## Table of formation energy, elastic constant C33, elastic constant C12 and density for crystals of space group R3m

For 13 crystals of space group R3m I have put together the formation energy, elastic constant C33, elastic constant C12 and density below. None of these numbers are measured. They come from MACE-MPA-0 calculations run in MACE.

| crystal | formation energy (eV/atom) | C33 (GPa) | C12 (GPa) | density (g/cm³) |
|---|---|---|---|---|
| ZrHf4PC4 | -1.0523 | 374 | 135.35 | 10.81 |
| Hf2CoAuSn2 | -0.4711 | 199 | 102.47 | 11.39 |
| YAlO3 | -3.3409 | 176 | 87.08 | 5.29 |
| MnFeNiPt | -0.0072 | 277 | 85.39 | 11.71 |
| Cu2Ag3PdSn2 | -0.0013 | 139 | 84.00 | 9.52 |
| HfCoSi2Ge2 | -0.2962 | 245 | 83.86 | 7.47 |
| Zr2AuIrSn2 | -0.6648 | 185 | 81.98 | 9.98 |
| Si6Ge3SnC4 | 0.1099 | 95 | 76.78 | 4.45 |
| SrZrAg2Sn2 | -0.2928 | 99 | 49.80 | 6.73 |
| AlInSbN | -0.0666 | 110 | 44.68 | 5.23 |
| HgGeSb2 | 0.1521 | 54 | 38.64 | 6.43 |
| In2CS | 0.2923 | 27 | 32.08 | 5.34 |
| GeSn2Pb2 | 0.1681 | 47 | 25.95 | 6.75 |

As a rough guide, the crystals whose elastic constant C12 is higher are mostly also the ones whose elastic constant C33 is higher. Compare YAlO3 with HfCoSi2Ge2: the elastic constant C12 is 87.08 GPa for YAlO3 and 83.86 GPa for HfCoSi2Ge2, so YAlO3 has the higher elastic constant C12. Even so, its elastic constant C33 of 176 GPa is lower than the 245 GPa of HfCoSi2Ge2. Another pair that does not fit is Hf2CoAuSn2 and MnFeNiPt. Although Hf2CoAuSn2 has the higher elastic constant C12, at 102.47 GPa versus 85.39 GPa, its elastic constant C33 is lower: 199 GPa against 277 GPa for MnFeNiPt. ZrHf4PC4 has the highest elastic constant C12 in the table, at 135.35 GPa. The lowest elastic constant C12 belongs to GeSn2Pb2, at 25.95 GPa.